**Ionisation energy, electron affinity and minimum direct gap for films with (11-20) faces that contain sulfur**

This table holds calculated ionisation energy, electron affinity and minimum direct gap for 8 films with (11-20) faces that contain sulfur. The calculations used HSE06@PBE as implemented in GPAW. The crystal structures were relaxed beforehand with r2SCAN.

\begin{tabular}{lrrrrr}
\hline
crystal & crystal structure & film & ionisation energy (eV) & electron affinity (eV) & minimum direct gap (eV) \\
\hline
Ca3SeS2(11-20) & P-6m2 & 4.0 Å & 5.9 & 2.2 & 3.741 \\
MgCdS2(11-20) & R3m & 4.1 Å & 7.1 & 3.3 & 3.783 \\
Cd2SeS(11-20) & P3m1 & 4.2 Å & 6.7 & 3.5 & 3.113 \\
NaYS2(11-20) & R-3m & 8.0 Å & 5.7 & 2.1 & 3.599 \\
Pb2SeS(11-20) & R-3m & 8.6 Å & 5.0 & 3.2 & 1.865 \\
ZnHgS2(11-20) & R3m & 5.9 Å & 6.6 & 4.0 & 2.534 \\
CsLuS2(11-20) & R-3m & 5.9 Å & 4.5 & 1.7 & 2.887 \\
CdPbSeS(11-20) & R3m & 6.1 Å & 5.5 & 3.2 & 2.719 \\
\hline
\end{tabular}

ZnHgS2(11-20) has the largest electron affinity in the table (4.0 eV), and CsLuS2(11-20) has the smallest electron affinity (1.7 eV). A higher ionisation energy mostly goes with a larger electron affinity in this table. Compare MgCdS2(11-20) and ZnHgS2(11-20): ionisation energy 7.1 eV against 6.6 eV, electron affinity 3.3 eV against 4.0 eV. Despite the higher ionisation energy, MgCdS2(11-20) has the smaller electron affinity. Mean electron affinity: 3.3 eV for the 3 crystals that contain cadmium, 2.6 eV for the rest.